Crystals of space group Amm2 that contain oxygen: calculated formation energy and band gap

For 8 crystals of space group Amm2 that contain oxygen, the table reports the formation energy and band gap. All entries come from r2SCAN calculations that we run in the unnamed plane-wave code.

| crystal | formation energy (eV/atom) | band gap (eV) |
|---|---|---|
| Na12In2CuAgO8 | -1.164 | 0.000 |
| WMoO6 | -2.185 | 1.853 |
| LiTaO3 | -2.832 | 3.281 |
| NaTaO3 | -2.873 | 2.904 |
| KTaO3 | -2.926 | 2.649 |
| BaNb6O16 | -2.958 | 2.122 |
| Zr2HfTiO8 | -3.569 | 3.165 |
| BaSrZr2O6 | -3.573 | 3.814 |

The table spans band gap values between 0.000 eV, for Na12In2CuAgO8, and 3.814 eV, for BaSrZr2O6. A larger band gap mostly goes with a lower formation energy in this set. The trend does not hold for LiTaO3 and BaNb6O16. Although the band gap of LiTaO3 is larger (3.281 eV against 2.122 eV), its formation energy is higher (-2.832 eV/atom against -2.958 eV/atom).

These results say nothing about whether all the crystals can be made, and several of them are so far only hypothetical.